Surface energy, ionisation energy, mean nearest-neighbour distance and minimum direct gap across a set of films with (100) faces

We calculated the surface energy, ionisation energy, mean nearest-neighbour distance and minimum direct gap of 8 films with (100) faces with r2SCAN, using VASP. The results are shown in the table below.

```
crystal       crystal structure    film  surface energy (J/m²)  ionisation energy (eV)  mean nearest-neighbour distance (Å)  minimum direct gap (eV)
CsAuBr3(100)             I4/mmm   3.8 Å                    0.1                    5.89                                 2.69                      0.7
BaSrF4(100)              P4/nmm   4.2 Å                    0.5                    7.24                                 2.45                      6.6
YClO(100)                P4/nmm   7.7 Å                    0.8                    7.04                                 2.41                      5.3
PbO2(100)                rutile   7.5 Å                    0.9                    7.84                                 2.14                      1.0
GeSnO4(100)               I-4m2   5.9 Å                    1.0                    6.60                                 1.88                      2.0
SiO2(100)              I4_1/amd   3.5 Å                    1.0                    8.43                                 1.68                      6.1
AlGa2P3(100)                 C2   5.8 Å                    1.1                    5.71                                 2.33                      0.8
HfO2(100)                  C2/m  18.9 Å                    1.9                    5.91                                 1.98                      4.2
```

There is a tendency in the table: where the ionisation energy is higher, the minimum direct gap is usually larger as well. It is a tendency, not a strict law, so some crystals may not follow it. We can see an exception when we compare PbO2(100) with YClO(100). PbO2(100) has the higher ionisation energy (7.84 eV against 7.04 eV), and yet its minimum direct gap of 1.0 eV is smaller than the 5.3 eV of YClO(100).